We ran PBE calculations in Quantum ESPRESSO 7.5 for 8 crystals that contain titanium, and the table shows the resulting Fermi velocity, formation energy and volume per atom.

```
crystal	structure	mean Fermi velocity (×10⁵ m/s)	formation energy (eV/atom)	volume per atom (Å³)
TiWSiC	R3m	3.836	-0.363	13.1
TiAl2	P-3m1	3.811	-0.154	16.7
TiAl	P-3m1	3.677	-0.156	16.9
TiCd	P4/nmm	3.574	-0.066	19.1
Ti2Ag	I4/mmm	3.308	-0.070	17.4
TiCoCu2	P4mm	3.236	-0.098	12.6
Ti2FeMo	P2/m	3.107	-0.053	14.6
Ti2AlCu	P3m1	2.578	-0.103	15.7
```

If you sort by volume per atom, TiCd comes out on top with 19.1 Å³, while TiCoCu2 sits at the bottom with 12.6 Å³. If you compare volume per atom with formation energy row by row, no consistent trend shows up.